Using MACE at the MACE-MPA-0 level, we have calculated the Poisson's ratio, elastic constant C44 and shear modulus of 10 crystals of space group R-3m that contain boron, and the table below sets them side by side. Only the mean atomic mass stands apart from the calculated values, because it is determined by the formula.

```
crystal   Poisson's ratio  mean atomic mass (u)  C44 (GPa)  shear modulus (GPa)
TaNbB2              0.228                 73.87        242                191.7
Hf5B4C              0.280                 94.77        142                 98.4
Hf8BN3O4            0.317                 96.55         91                 89.3
Hf2BO               0.276                 95.95         88                 84.1
Hf8B3NO4            0.279                 96.15         80                 84.2
B6Sb                0.286                 26.66         78                 86.1
CrAl2B6             0.325                 18.98         66                109.8
GeB4                0.321                 23.17         42                 67.5
Al2RuB6             0.403                 24.43         18                 49.0
Al2NiB6             0.392                 19.72         13                 51.2
```

In most cases, a crystal with a higher Poisson's ratio has a lower elastic constant C44, though this should be read as a tendency rather than a strict rule. Hf5B4C is one case that doesn't fit. Its Poisson's ratio of 0.280 is higher than the 0.276 of Hf2BO. Its elastic constant C44 of 142 GPa is higher than the 88 GPa of Hf2BO. The Poisson's ratio is highest for Al2RuB6, where it reaches 0.403, and lowest for TaNbB2, where it comes to 0.228.